For 11 point defects in crystals that contain nitrogen, the table gives the gap between filled and empty levels and maximum atomic spin moment that r2SCAN calculations in GPAW yield. Before these calculations, the crystal structures were relaxed with PBEsol.

| crystal | crystal structure | defect | gap between filled and empty levels (eV) | max. spin moment of an atom (μB) |
|---|---|---|---|---|
| Si3Ge3N8 | R-3m | Ge vacancy (4-fold site), cell of 27 atoms | 0.00 | 0.27 |
| GaAlN2 | P3m1 | Al interstitial, cell of 37 atoms | 0.75 | 0.17 |
| Si5GeN8 | I-4 | Si vacancy (site 2 of 2), cell of 27 atoms | 0.41 | 0.26 |
| GaInN2 | P-4m2 | In vacancy, cell of 31 atoms | 0.21 | 0.26 |
| Ge3N4 | I-43d | N vacancy, cell of 27 atoms | 0.00 | 0.09 |
| Si3N4 | P31c | N interstitial, cell of 29 atoms | 1.10 | 0.21 |
| AgBC4N4 | P-43m | Al-doped, cell of 40 atoms | 1.63 | 0.31 |
| GaN | wurtzite | N interstitial, cell of 37 atoms | 0.38 | 0.24 |
| LaBN2 | P-1 | B interstitial, cell of 25 atoms | 0.42 | 0.08 |
| Si2N2O | Cmc2_1 | Cu interstitial, cell of 31 atoms | 0.42 | 0.23 |
| GaAl3N4 | Pm-3m | N interstitial, cell of 33 atoms | 0.00 | 0.13 |

We find no clear pattern between the gap between filled and empty levels and the maximum atomic spin moment in these crystals.